We calculated band gaps for 7 crystals of space group I-42d with rSCAN, using GPAW, and put the results in the table below. The atomic positions and cells were relaxed with HSE06 first. Just to be clear, the mean atomic mass comes from the formula, not from the calculations.

```
crystal	band gap (eV)	mean atomic mass (u)
GaCuS2	1.245	49.3
SrSiAs2	1.162	66.4
ScAgS2	2.053	54.2
MgSiAs2	1.508	50.6
ScCuS2	1.321	43.2
ZnSnP2	1.240	61.5
CaSiAs2	1.244	54.5
```

Band gap and mean atomic mass mostly pull in opposite directions in this table. ScAgS2 and GaCuS2 don't follow the trend. The band gap of ScAgS2 is 2.053 eV, that of GaCuS2 1.245 eV, yet ScAgS2 has the higher mean atomic mass: 54.2 u against 49.3 u. Here's a series where only one element changes down the group: MgSiAs2 1.508 eV, CaSiAs2 1.244 eV, SrSiAs2 1.162 eV. Band gap goes down at each step.